Below are the static permittivity and density of 9 crystals of three elements. All values were calculated at the PBE level with VASP.

| crystal | structure | static relative permittivity | density (g/cm³) |
|---|---|---|---|
| Hf2N2O | Cmc2_1 | 7.1 | 6.55 |
| SiGe3C4 | P-43m | 11.0 | 5.19 |
| GeSiC2 | P6_3mc | 10.9 | 4.57 |
| BaClF | P4/nmm | 10.0 | 4.44 |
| BC2N | P222_1 | 6.7 | 3.42 |
| Be2SeS | P-4m2 | 7.6 | 3.37 |
| Mg4PBr5 | P-62m | 12.2 | 3.01 |
| Si2N2O | Cmc2_1 | 6.2 | 2.73 |
| Al4AsP3 | Amm2 | 10.7 | 2.66 |

Of the crystals listed, Hf2N2O has the highest density, at 6.55 g/cm³, while Al4AsP3 has the lowest, at 2.66 g/cm³. In this set of crystals, the static permittivity and the density do not appear to be related in any clear way. With static permittivities of 10.9 and 10.7, GeSiC2 and Al4AsP3 hardly differ in this respect, whereas their densities of 4.57 g/cm³ and 2.66 g/cm³ do.